Using the unnamed code with HSE06, we computed the change in volume per atom, substitution energy, distance to the site's neighbours and density of states near the Fermi level of 10 arsenic-doped crystals. The table gives the values.

```
crystal	crystal structure	defect	change in volume (%)	substitution energy (eV)	mean distance to neighbours (Å)	DOS within 0.4 eV of the Fermi level (states/eV per atom)
CoSi2	fluorite	As-doped, cell of 24 atoms	4.15	2.1	2.547	0.2
MgCu2O3	Pmmn	As-doped, cell of 48 atoms	4.06	4.7	2.365	0.2
HfN	rock salt	As-doped, cell of 54 atoms	2.52	5.1	2.465	0.3
Hf2Ge	I4/mcm	As-doped, cell of 24 atoms	-0.29	-0.6	2.797	0.3
LaNiAuSn2	Cmme	As-doped, cell of 30 atoms	-1.16	-0.2	2.657	0.3
In	I4/mmm	As-doped, cell of 32 atoms	-0.85	0.4	3.282	0.4
Nb5Si3	P6_3/mcm	As-doped, cell of 32 atoms	0.23	-0.1	2.821	0.4
Zr3Ti3SiGe2	P-62m	As-doped, cell of 54 atoms	-0.16	-1.1	2.800	0.4
Y5Si3	P6_3/mcm	As-doped, cell of 32 atoms	-0.30	-1.3	3.218	0.4
Ru	hcp	As-doped, cell of 36 atoms	0.31	0.5	2.692	0.6
```

As-doped CoSi2 came out with the largest change in volume per atom, 4.15 %, while As-doped LaNiAuSn2 had the smallest change in volume per atom, -1.16 %. As a tendency, a higher substitution energy went with a larger change in volume per atom in this table. The trend did not hold for As-doped In and As-doped Zr3Ti3SiGe2: As-doped In had the higher substitution energy (0.4 eV, against -1.1 eV for As-doped Zr3Ti3SiGe2), but its change in volume per atom, -0.85 %, was smaller than that of As-doped Zr3Ti3SiGe2, -0.16 %. The energies listed are for neutral defects, taking the pure elements as the source and sink of atoms.